For 11 crystals that contain titanium, formation energy, volume per atom and maximum atomic spin moment were calculated with LDA in CP2K and are given in the table. The mean atomic mass was derived from the formula alone.

```json
[
  {"crystal": "MgTiGe2Te5 (P3m1)", "formation energy (eV/atom)": -0.348, "volume per atom (Å³)": 26.323, "mean atomic mass (u)": 95, "max. spin moment of an atom (μB)": 0.000},
  {"crystal": "KTiPI (R3m)", "formation energy (eV/atom)": -0.918, "volume per atom (Å³)": 24.977, "mean atomic mass (u)": 61, "max. spin moment of an atom (μB)": 1.000},
  {"crystal": "KTiPBr (R3m)", "formation energy (eV/atom)": -1.066, "volume per atom (Å³)": 22.496, "mean atomic mass (u)": 49, "max. spin moment of an atom (μB)": 0.981},
  {"crystal": "TiZnPbS4 (R3m)", "formation energy (eV/atom)": -0.896, "volume per atom (Å³)": 21.253, "mean atomic mass (u)": 64, "max. spin moment of an atom (μB)": 0.000},
  {"crystal": "Ti2Si3Sn2C3 (R3m)", "formation energy (eV/atom)": 0.456, "volume per atom (Å³)": 15.024, "mean atomic mass (u)": 45, "max. spin moment of an atom (μB)": 0.000},
  {"crystal": "TiP (WC type)", "formation energy (eV/atom)": -1.097, "volume per atom (Å³)": 14.949, "mean atomic mass (u)": 39, "max. spin moment of an atom (μB)": 0.408},
  {"crystal": "TiCo2Sn (Heusler)", "formation energy (eV/atom)": -0.343, "volume per atom (Å³)": 13.140, "mean atomic mass (u)": 71, "max. spin moment of an atom (μB)": 0.972},
  {"crystal": "TiMnO3 (R3c)", "formation energy (eV/atom)": -2.694, "volume per atom (Å³)": 10.159, "mean atomic mass (u)": 30, "max. spin moment of an atom (μB)": 4.569},
  {"crystal": "TiMnO3 (Imma)", "formation energy (eV/atom)": -2.646, "volume per atom (Å³)": 10.001, "mean atomic mass (u)": 30, "max. spin moment of an atom (μB)": 4.657},
  {"crystal": "TiFeO3 (R3c)", "formation energy (eV/atom)": -2.524, "volume per atom (Å³)": 9.786, "mean atomic mass (u)": 30, "max. spin moment of an atom (μB)": 3.719},
  {"crystal": "TiAlO3 (R3c)", "formation energy (eV/atom)": -3.201, "volume per atom (Å³)": 9.197, "mean atomic mass (u)": 25, "max. spin moment of an atom (μB)": 1.014}
]
```

On the whole, a larger maximum atomic spin moment went with a lower formation energy in this table. Against this tendency, KTiPI had a larger maximum atomic spin moment than TiP (1.000 μB and 0.408 μB) but a higher formation energy (−0.918 eV/atom and −1.097 eV/atom). The tendency also failed for TiCo2Sn compared with TiZnPbS4: the maximum atomic spin moment was 0.972 μB for TiCo2Sn and 0.000 μB for TiZnPbS4, so TiCo2Sn had the larger maximum atomic spin moment, but the formation energy of TiCo2Sn (−0.343 eV/atom) was higher than that of TiZnPbS4 (−0.896 eV/atom). A similar maximum atomic spin moment (1.000 μB for KTiPI, 1.014 μB for TiAlO3) did not mean a similar formation energy, which came out as −0.918 eV/atom and −3.201 eV/atom. The 4 crystals that contain oxygen had a mean maximum atomic spin moment of 3.490 μB, the others one of 0.480 μB.